**Computed values of mean nearest-neighbour distance and density of states near the Fermi level for crystals that contain platinum**

The table lists the mean nearest-neighbour distance and density of states near the Fermi level of 8 crystals that contain platinum, calculated with r2SCAN in VASP 6.6.1.

```
crystal,structure,mean nearest-neighbour distance (Å),DOS within 0.2 eV of the Fermi level (states/eV per atom)
Ni3Pd2PtRu2,Pmm2,2.594,1.519
Ti3Pt,Pm-3n,2.587,1.142
NbAlCuPt,F-43m,2.692,0.547
Mn2CoPt,P4/mmm,2.549,0.455
SrPtSn3,I4mm,2.824,0.313
LaCu3Pt2,P6/mmm,2.677,0.273
Pt3Pb,Cu3Au type,2.897,0.262
Pt6Si2Ge,P-6,2.457,0.191
```

The density of states near the Fermi level does not follow the mean nearest-neighbour distance in any recognisable way within this table.